The following table covers 9 crystals that contain gallium. It shows their calculated minimum direct gap and mean nearest-neighbour distance, obtained with AM05 in Quantum ESPRESSO 7.5. The mean atomic mass follows from the formula alone. No calculation of the crystal is needed for it.

| crystal | mean atomic mass (u) | minimum direct gap (eV) | mean nearest-neighbour distance (Å) |
|---|---|---|---|
| GaInBP3 (P3m1) | 48.05 | 0.19 | 2.2001 |
| GaAlSb2 (R3m) | 85.06 | 0.29 | 2.6569 |
| GaAlAs2 (P3m1) | 61.64 | 0.91 | 2.4565 |
| GaAlP2 (P3m1) | 39.66 | 1.62 | 2.3612 |
| YGaN2 (P-4m2) | 46.66 | 1.76 | 2.0677 |
| AlGaIn2O6 (P-6m2) | 42.23 | 2.13 | 1.9671 |
| GaAlN2 (R3m) | 31.18 | 2.63 | 1.9078 |
| GaAlN2 (P3m1) | 31.18 | 2.69 | 1.9143 |
| GaN (rock salt) | 41.87 | 2.76 | 2.1102 |

Of all the crystals here, GaAlSb2 has the largest mean nearest-neighbour distance, with 2.6569 Å. The smallest mean nearest-neighbour distance is found for GaAlN2 (R3m), with 1.9078 Å. On the whole, a higher mean atomic mass goes with a larger mean nearest-neighbour distance in this table. A few crystals may not follow this. The tendency does not hold everywhere. Take YGaN2 and GaAlP2. The mean atomic mass of YGaN2 is 46.66 u and that of GaAlP2 is 39.66 u, so YGaN2 has the higher mean atomic mass. Even so, the mean nearest-neighbour distance of YGaN2 is smaller than that of GaAlP2, 2.0677 Å compared with 2.3612 Å.